A comparison of elastic constant C11, transverse speed of sound and volume per atom in crystals that contain aluminium

The table below lists the elastic constant C11, transverse speed of sound and volume per atom of 9 crystals that contain aluminium, calculated with PET-MAD-S 1.6 in UPET 0.3.1.

```
crystal       structure  C11 (GPa)  transverse speed of sound (km/s)  volume per atom (Å³)
AlWN2              R-3m        611                              4.67                   9.1
Y2Al5N7            R-3m        420                              5.39                  10.0
TiNbAlC             R3m        311                              4.39                  14.2
ZrAl2       cubic Laves        257                              4.64                  17.4
Al2PN             P-4m2        240                              4.93                  14.7
Al3B2As3P2          R3m        167                              4.12                  18.2
YAl3         Cu3Au type        139                              4.02                  19.2
Al3Ga4As7           R3m        127                              2.95                  22.9
Al2HgTe4            I-4         45                              1.79                  32.9
```

- The data suggest an inverse tendency: where the volume per atom is larger, the elastic constant C11 is usually lower.
- ZrAl2 and Al2PN go against this tendency. ZrAl2 has the larger volume per atom of the two (17.4 Å³ against 14.7 Å³). Yet its elastic constant C11 is higher: 257 GPa against 240 GPa.
- Of the crystals in the table, 3 contain nitrogen. Their volume per atom averages 11.3 Å³, against 20.8 Å³ for the others.